## Computed lattice parameter a and formation energy: crystals of space group P-6 that contain phosphorus

For 7 crystals of space group P-6 that contain phosphorus, lattice parameter a and formation energy were calculated with LDA, using VASP 6.6.1.

```
crystal      a (Å)  formation energy (eV/atom)
Al3P3N8       7.75                      −1.062
Hf2Ru2AsP     6.37                      −0.995
Hf3Ru3BiP2    6.61                      −0.767
Sc2Ru2AsP     6.49                      −1.123
Hf3Ru3BiAsP   6.63                      −0.674
Zr2Ru2AsP     6.42                      −1.054
Ti2Ru2AsP     6.22                      −0.911
```

The lattice parameter a is largest for Al3P3N8, at 7.75 Å, and smallest for Ti2Ru2AsP, at 6.22 Å. In this table the lattice parameter a and the formation energy show no clear relation. Ti2Ru2AsP 6.22 Å, Zr2Ru2AsP 6.42 Å, Hf2Ru2AsP 6.37 Å: only one element changes, down the group, and the lattice parameter a does not move in one direction.